Computed distance to the site's neighbours and change in volume per atom for a set of point defects in crystals that contain antimony

For 10 point defects in crystals that contain antimony, the distance to the site's neighbours and change in volume per atom were computed with PBEsol. The program used was GPAW. The table summarises the results.

| crystal | crystal structure | defect | mean distance to neighbours (Å) | change in volume (%) |
|---|---|---|---|---|
| Al4B2Sb3As3 | P3m1 | Sn-doped, cell of 36 atoms | 2.5704 | −0.399 |
| Ga2In2SbAs3 | R3m | Fe-doped, cell of 32 atoms | 2.4096 | −1.183 |
| SrCu2Sb2 | P4/nmm | 12.5% Bi | 2.7540 | 1.283 |
| NaBeSb | P6_3/mmc | Ga-doped, −1.6% biaxial strain in the (0001) plane, cell of 24 atoms | 2.5116 | 1.464 |
| Ga2InSbAs2 | P3m1 | 25% Cd | 2.7295 | 1.787 |
| Al2SbP | P-4m2 | Zn-doped, cell of 32 atoms | 2.4962 | −0.507 |
| Ga4SbAs3 | P-43m | 8.33% S | 2.4995 | 0.391 |
| Ga5SbAs4 | R3m | Al-doped, cell of 30 atoms | 2.4794 | −0.015 |
| Ga3Sb2As | I-4m2 | Si-doped, cell of 30 atoms | 2.4428 | −0.495 |
| Ga2SbAs | P3m1 | Te-doped, cell of 36 atoms | 2.7166 | 0.581 |

Of the crystals in the table, SrCu2Sb2 with 12.5% Bi has the largest distance to the site's neighbours, 2.7540 Å, and Fe-doped Ga2In2SbAs3 has the smallest, 2.4096 Å. In most cases, a crystal whose change in volume per atom is larger also has a distance to the site's neighbours that is larger. Not every crystal fits this picture. For Ga-doped NaBeSb the change in volume per atom is 1.464 %, which is larger than the 0.581 % of Te-doped Ga2SbAs, but for Te-doped Ga2SbAs the distance to the site's neighbours is 2.7166 Å, and that of Ga-doped NaBeSb, 2.5116 Å, is smaller.